## Band gaps of crystals of space group C2/m that contain nitrogen

Using rSCAN in VASP, band gaps were calculated for 6 crystals of space group C2/m that contain nitrogen, and the table gives the results. The crystal structures were relaxed beforehand with another method, PBEsol. The mean atomic mass needs no calculation of the crystal, since the formula fixes it.

```
crystal    mean atomic mass (u)  band gap (eV)
TaNbN2                     75.5            0.0
TaNO                       70.3            2.6
LaSc4InN6                  43.1            1.3
NbNO                       41.0            2.1
YSc4InN6                   39.0            1.2
ZrTi7N8                    33.6            0.0
```

Here, knowing the mean atomic mass of a crystal says little about its band gap.